Using GPAW, we computed the band gap and effective electron mass of 6 crystals that contain nitrogen at the r2SCAN level. The results are listed in the table. Structural relaxation had been carried out separately with PBEsol before the properties were computed. The mean atomic mass listed in the table is not a calculated quantity but follows directly from the chemical formula.

```
crystal    structure  band gap (eV)  mean atomic mass (u)  electron mass (mₑ)
Al2GaBN4          Pm            4.3                    24                 0.4
NaNO2           Imm2            2.9                    17                 2.8
CuCNO            R3m            1.7                    26                 0.6
GaIn2N3        P-3m1            0.9                    57                 0.1
GaN         wurtzite            2.5                    42                 0.2
Sc2AlInN4       Pmmm            1.3                    36                 0.3
```

Among the crystals considered, NaNO2 has the largest effective electron mass (2.8 mₑ), whereas GaIn2N3 has the smallest effective electron mass (0.1 mₑ). For the majority of entries, a crystal whose mean atomic mass is higher than that of another has a smaller effective electron mass. This trend is not without exceptions. CuCNO has a higher mean atomic mass than Al2GaBN4 (26 u against 24 u), yet its effective electron mass is larger (0.6 mₑ against 0.4 mₑ).